**Calculated Young's modulus, volume per atom, elastic constant C44 and elastic constant C11 of crystals that contain scandium**

The table lists the Young's modulus, volume per atom, elastic constant C44 and elastic constant C11 of 8 crystals that contain scandium, calculated with PBE in GPAW.

| crystal | structure | Young's modulus (GPa) | volume per atom (Å³) | C44 (GPa) | C11 (GPa) |
|---|---|---|---|---|---|
| Sc2AlN3 | P-3m1 | 361.13 | 10.464 | 137.05 | 432 |
| ScGaN2 | P3m1 | 155.12 | 13.328 | 54.33 | 253 |
| ScIr3 | Cu3Au type | 309.20 | 15.267 | 172.40 | 339 |
| Sc3AlC | Pm-3m | 198.97 | 18.297 | 80.57 | 224 |
| Sc3InC | Pm-3m | 195.68 | 18.804 | 80.97 | 216 |
| ScAs | rock salt | 135.43 | 20.596 | 41.92 | 194 |
| ScPtSb | half-Heusler | 138.38 | 21.702 | 61.68 | 170 |
| ScAuSn | half-Heusler | 114.05 | 22.956 | 54.92 | 133 |

- A larger volume per atom mostly goes with a lower elastic constant C11.
- Compared with ScGaN2, ScIr3 has a larger volume per atom, 15.267 Å³ against 13.328 Å³, and nevertheless a higher elastic constant C11, 339 GPa against 253 GPa.
- The volume per atom spans from 10.464 Å³ for Sc2AlN3 to 22.956 Å³ for ScAuSn.

Volumes obtained with PBE tend to exceed experimental values by a small margin, which lowers the calculated densities accordingly.